Below are 9 crystals that contain selenium with their band gap, maximum zone-centre phonon frequency without LO shift and minimum optical phonon frequency. Each value was calculated in Quantum ESPRESSO 7.5 with LDA.

```
crystal,structure,band gap (eV),"max. phonon at Γ, no LO shift (cm⁻¹)",min. optical phonon at Γ (cm⁻¹)
Sn3TeSe2,P-3m1,0.000,155,36.90
TlSe,I4/mcm,0.000,194,19.74
ZnHgSe2,R3m,0.000,218,29.94
ZrHfSe4,P-3m1,0.000,261,27.06
MgZnSe2,R3m,1.574,304,50.21
WSe2,P6_3/mmc,0.845,310,25.86
Mg3SeS2,P-3m1,1.880,370,115.07
ZrPbSeO2,P4/mmm,0.835,434,-204.97
BeCd2Te2Se,P3m1,0.503,483,25.33
```

Crystals with a higher maximum zone-centre phonon frequency without LO shift mostly have a larger band gap as well. There are exceptions. Compare BeCd2Te2Se and MgZnSe2. BeCd2Te2Se has the higher maximum zone-centre phonon frequency without LO shift, 483 cm⁻¹ against 304 cm⁻¹. But its band gap is smaller, 0.503 eV against 1.574 eV. Read negative phonon frequencies as imaginary ones. They mean that the structure is not stable in the form listed.